## Calculated maximum gap near the Fermi level, distance to the site's neighbours and change in volume per atom for point defects in crystals that contain selenium

The table covers 15 point defects in crystals that contain selenium. For each one it lists the maximum gap near the Fermi level, distance to the site's neighbours and change in volume per atom, as calculated in VASP with PBEsol.

```
crystal     crystal structure                      defect  max. gap near the Fermi level (eV)  mean distance to neighbours (Å)  change in volume (%)
Zn2TeSe                    P2   S-doped, cell of 24 atoms                                 0.4                            2.394                -2.888
Mg2HgTe2Se              I-4m2  Cu-doped, cell of 30 atoms                                 0.7                            2.545                -2.213
SnSeS                      C2  Ti-doped, cell of 24 atoms                                 0.2                            2.553                -1.871
ZnCdSeS                  P3m1  Cu-doped, cell of 36 atoms                                 0.5                            2.357                -1.035
NaInSe2                  R-3m   S-doped, cell of 28 atoms                                 1.1                            2.814                -0.940
MgPbTeSe                  R3m                    14.3% Au                                 0.3                            2.847                -0.872
Ag2SnPbSe4                I-4  Bi-doped, cell of 32 atoms                                 0.4                            2.813                 0.182
Bi2SeO2                I4/mmm                    5.56% Pb                                 0.6                            2.440                 0.678
Cd3Te2Se                I-4m2                      20% Cl                                 0.5                            2.821                 1.048
Zn3CdTeSe3                 Cm                    8.33% Sb                                 0.4                            2.836                 1.401
Zn5SeS4                   R3m                    6.25% Cl                                 1.4                            2.564                 1.525
Cu2ZnSnSe4              I-42m                      25% Pt                                 0.3                            2.446                 1.659
Cd4TeSe3                   Cm  Br-doped, cell of 32 atoms                                 0.3                            2.883                 1.888
Mg4TeSe3                P-43m  Bi-doped, cell of 32 atoms                                 0.9                            2.846                 1.990
Mg4Te2SeS                Amm2  Br-doped, cell of 32 atoms                                 1.6                            2.836                 2.713
```

If we sort the table by maximum gap near the Fermi level, Br-doped Mg4Te2SeS comes out on top with 1.6 eV and Ti-doped SnSeS at the bottom with 0.2 eV. If you look for a link between maximum gap near the Fermi level and change in volume per atom in these data, you will not find a clear one. The mean maximum gap near the Fermi level is 0.3 eV for the 3 crystals that contain tin and 0.7 eV for all the others.